Calculated elastic constant C33, density and bulk modulus of crystals of four elements

Using UPET and PET-OMat-S, we calculated the elastic constant C33, density and bulk modulus for 9 crystals of four elements, and the table shows the results. The average atomic mass comes from the chemical formula rather than from the calculations.

| crystal | structure | C33 (GPa) | mean atomic mass (u) | density (g/cm³) | bulk modulus (GPa) |
|---|---|---|---|---|---|
| Mg4SiSn3As8 | P3m1 | 72.80 | 67.6 | 4.1 | 43 |
| CaMgTeSe | R3m | 80.56 | 67.7 | 4.2 | 47 |
| Zn8Te3Se4S | P3m1 | 100.13 | 78.4 | 5.1 | 50 |
| CdSnPbS3 | P3m1 | 83.81 | 89.1 | 6.1 | 57 |
| AlInSbN | R3m | 131.93 | 69.4 | 5.2 | 62 |
| ScNbGe2Te2 | P4mm | 105.73 | 89.7 | 7.1 | 79 |
| YSc4InN6 | P4mm | 265.45 | 39.0 | 5.2 | 171 |
| SiGe4SnN8 | R3m | 456.06 | 39.2 | 6.2 | 209 |
| MnFe4CoPt2 | P-6m2 | 369.20 | 90.9 | 11.8 | 214 |

- No crystal in the table exceeds the elastic constant C33 of SiGe4SnN8, at 456.06 GPa, and none falls below that of Mg4SiSn3As8, at 72.80 GPa.
- Here bulk modulus and elastic constant C33 go hand in hand. Where the bulk modulus is higher, the elastic constant C33 is usually higher too.
- CdSnPbS3 and Zn8Te3Se4S go against this trend. CdSnPbS3 has the higher bulk modulus (57 GPa against 50 GPa), yet its elastic constant C33 is lower, at 83.81 GPa against 100.13 GPa.
- Among the 3 crystals that contain nitrogen, the mean elastic constant C33 is 284.48 GPa. The remaining crystals average 135.37 GPa.